The following table holds the ionisation energy, minimum direct gap and electron affinity of 12 films that contain oxygen. The values come from calculations in SIESTA with PBE+D3(BJ). Structural relaxation was done in advance, with PBEsol.

```
crystal,crystal structure,film,ionisation energy (eV),minimum direct gap (eV),electron affinity (eV)
AlInCu2O4(10-10),P-3m1,10.6 Å,4.91,0.93,4.4
MgZnO2(11-20),R3m,6.5 Å,5.29,2.33,3.1
MgZn2CdO4(010),Cm,5.0 Å,5.63,1.71,3.9
MgSn2O5(001),Cmcm,5.1 Å,5.69,0.25,5.5
LiAlO2(11-20),R-3m,5.6 Å,5.94,3.55,2.4
GaInO3(10-10),P6_3/mmc,5.8 Å,6.20,1.40,4.8
SiGeN2O(100),P2_1,9.6 Å,6.71,3.00,3.8
ZnSb2O6(001),P4_2/mnm,9.3 Å,7.09,0.82,6.3
SnO2(0001),P3_121,8.3 Å,7.22,1.86,5.4
GeSnO4(100),Cmmm,9.7 Å,7.61,0.58,7.0
GeO2(001),P4_12_12,7.2 Å,7.87,2.31,5.6
SiO2(001),P4_12_12,7.0 Å,8.11,3.70,4.4
```

GeSnO4(100) shows the largest electron affinity in the table, 7.0 eV. The smallest electron affinity, 2.4 eV, belongs to LiAlO2(11-20). The minimum direct gap and the electron affinity tend to move in opposite directions: where the minimum direct gap is larger, the electron affinity is mostly smaller. The tendency does not hold for GeO2(001) compared with AlInCu2O4(10-10). Although the minimum direct gap of GeO2(001) is larger, at 2.31 eV against 0.93 eV, its electron affinity of 5.6 eV is larger than the 4.4 eV of AlInCu2O4(10-10). For MgZnO2(11-20) and GeO2(001), the minimum direct gap nearly coincides (2.33 eV, 2.31 eV), while the electron affinity separates them (3.1 eV, 5.6 eV).